Crystals that contain gallium compared by isotopically pure lattice thermal conductivity at 300 K and shear modulus

For 8 crystals that contain gallium, the table gives isotopically pure lattice thermal conductivity at 300 K and shear modulus as calculated with PET-MAD-S 1.6 in UPET.

| crystal | lattice thermal conductivity at 300 K, single isotopes (W/(m K)) | shear modulus (GPa) |
|---|---|---|
| Al2GaSbAs2 (P3m1) | 26.9 | 35.00 |
| Ga3Sb2As (Imm2) | 22.5 | 33.48 |
| GaIn5BiP5 (Pmm2) | 5.9 | 25.81 |
| GaAs (zinc blende) | 38.5 | 40.76 |
| Ga2In3As5 (Imm2) | 14.9 | 30.81 |
| AlGa5As2P4 (P3m1) | 29.0 | 45.41 |
| Al3GaInAs5 (R3m) | 24.3 | 36.37 |
| ScAl2GaN4 (P-42m) | 81.4 | 89.07 |

The shear modulus is highest for ScAl2GaN4 (89.07 GPa) and lowest for GaIn5BiP5 (25.81 GPa). On the whole, the crystals with a higher shear modulus are also those with a higher isotopically pure lattice thermal conductivity at 300 K, with some exceptions. Compare AlGa5As2P4 with GaAs: AlGa5As2P4 has the higher shear modulus, 45.41 GPa against 40.76 GPa, and still its isotopically pure lattice thermal conductivity at 300 K (29.0 W/(m K)) is lower than that of GaAs (38.5 W/(m K)). The 4 crystals that contain aluminium have a mean shear modulus of 51.46 GPa, the others one of 32.71 GPa.